We calculated the volume per atom and formation energy of 11 crystals of three elements with LDA, using VASP, and collect the results in the table below. The column for the mean atomic mass contains values derived from the chemical formulae, not from the calculations.

| crystal | structure | mean atomic mass (u) | volume per atom (Å³) | formation energy (eV/atom) |
|---|---|---|---|---|
| Nb6AuIr | P-4m2 | 118.33 | 16.9 | -0.265 |
| NaTlSe2 | R-3m | 96.33 | 24.1 | -0.519 |
| Ga3CoAu | P3m1 | 93.01 | 14.8 | -0.277 |
| Y3Mg2Tl | P-3m1 | 86.62 | 25.2 | -0.266 |
| ZrZn6W | P4/mmm | 83.42 | 14.4 | -0.111 |
| Ni2Cu3Ag | Pm | 69.32 | 11.5 | 0.094 |
| TiIrO3 | R3c | 57.62 | 10.3 | -2.024 |
| ZnCdO2 | P4/mmm | 52.45 | 11.2 | -1.331 |
| MgSnN2 | R3m | 42.76 | 13.7 | -0.520 |
| Ge2SnO6 | C222 | 40.00 | 17.9 | -1.729 |
| Zr3TiO8 | Pmm2 | 37.46 | 10.5 | -3.719 |

The formation energy and the mean atomic mass are positively correlated: where the formation energy is higher, the mean atomic mass is usually higher too. This trend is not without exceptions. Ni2Cu3Ag has a higher formation energy than NaTlSe2 (0.094 eV/atom against -0.519 eV/atom), yet its mean atomic mass is lower (69.32 u against 96.33 u). Although the formation energy is almost identical for NaTlSe2 (-0.519 eV/atom) and MgSnN2 (-0.520 eV/atom), the mean atomic mass differs markedly, at 96.33 u and 42.76 u, respectively.